**Crystals that contain zirconium compared by volume per atom, density and minimum optical phonon frequency**

For 21 crystals that contain zirconium, the volume per atom, density and minimum optical phonon frequency given here were calculated with SevenNet-0, using SevenNet.

| crystal | structure | volume per atom (Å³) | density (g/cm³) | min. optical phonon at Γ (cm⁻¹) |
|---|---|---|---|---|
| BaZrTi2O7 | Imma | 12.72 | 5.18 | -227.36 |
| ZrTiO4 | Cmmm | 12.02 | 4.68 | -158.65 |
| ZrGeO4 | P2_12_12 | 11.23 | 5.61 | 128.04 |
| Zr3InN4 | Pm-3m | 12.40 | 7.44 | 78.87 |
| ZrTa2Ga9 | C2/m | 16.61 | 9.00 | 37.29 |
| ZrNb2Pb3O9 | Cmmm | 14.25 | 8.10 | -95.64 |
| CaZrAl2Se6 | I-42m | 22.48 | 4.87 | -124.46 |
| ZrPbBi2O6 | Pmm2 | 18.10 | 7.45 | -213.89 |
| Zr2TiGe3O9 | Amm2 | 13.89 | 4.72 | -252.98 |
| Ba3Zr2TaO9 | P4/mmm | 15.00 | 6.78 | 58.71 |
| Ca2ZrTiO6 | P4mm | 14.18 | 3.69 | 89.75 |
| Ca2ZrRuO6 | P4/mmm | 13.37 | 4.58 | -189.82 |
| SrZrRuPbO6 | Pmmm | 13.77 | 7.03 | -198.61 |
| ZrTiSn2O6 | P4/mmm | 13.64 | 5.75 | -248.21 |
| ZrMn2 | cubic Laves | 14.51 | 7.67 | 97.35 |
| Sr2ZrIrO6 | P4/mmm | 13.82 | 6.66 | -66.54 |
| Sr2ZrPbO6 | P4/mmm | 15.22 | 6.21 | -92.07 |
| ZrHfAl4C5 | R3m | 12.05 | 5.48 | 89.35 |
| SrZrN2 | R-3m | 14.87 | 5.78 | 72.69 |
| ZrNbSi4 | Amm2 | 16.08 | 5.10 | 101.42 |
| ZrTiH2 | Pmmm | 11.44 | 5.12 | 98.94 |

With 128.04 cm⁻¹, ZrGeO4 shows the highest minimum optical phonon frequency of the set, while Zr2TiGe3O9, with -252.98 cm⁻¹, shows the lowest. The volume per atom does not appear to follow the minimum optical phonon frequency in any systematic way for the crystals listed here. Of the crystals listed, 13 contain oxygen. Their minimum optical phonon frequency averages -112.87 cm⁻¹, while the remaining crystals average 56.43 cm⁻¹.

Where a phonon frequency in the table is negative, it should be read as imaginary. An imaginary frequency means that the structure, as given, is not stable.